**Tantalum-doped crystals: substitution energy and gap between filled and empty levels**

Using Quantum ESPRESSO 7.5 with PBEsol, we calculated the substitution energy and gap between filled and empty levels of 8 tantalum-doped crystals. The results are tabulated here.

| crystal | crystal structure | defect | substitution energy (eV) | gap between filled and empty levels (eV) |
|---|---|---|---|---|
| Zr2SiGeO8 | I-4 | Ta-doped, cell of 24 atoms | 3.41 | 0.275 |
| MgTi2CdO6 | R3 | Ta-doped, cell of 40 atoms | 1.47 | 0.000 |
| Sr2ZrTiO6 | I4/m | Ta-doped, cell of 40 atoms | 1.45 | 0.000 |
| Ti2FeCuO6 | R3 | Ta-doped, cell of 40 atoms | 0.44 | 0.000 |
| Sr3V2O8 | R-3m | Ta-doped, cell of 26 atoms | −0.17 | 3.665 |
| NbPO5 | P4/nmm | Ta-doped, cell of 28 atoms | −0.56 | 3.260 |
| LiNbZnO4 | P4_122 | Ta-doped, cell of 28 atoms | −0.59 | 2.978 |
| WSnO5 | Pm | Ta-doped, cell of 28 atoms | −1.02 | 0.000 |

We see no systematic dependence of substitution energy on gap between filled and empty levels here. All defects are neutral, and their energies refer to atoms exchanged with the pure elements.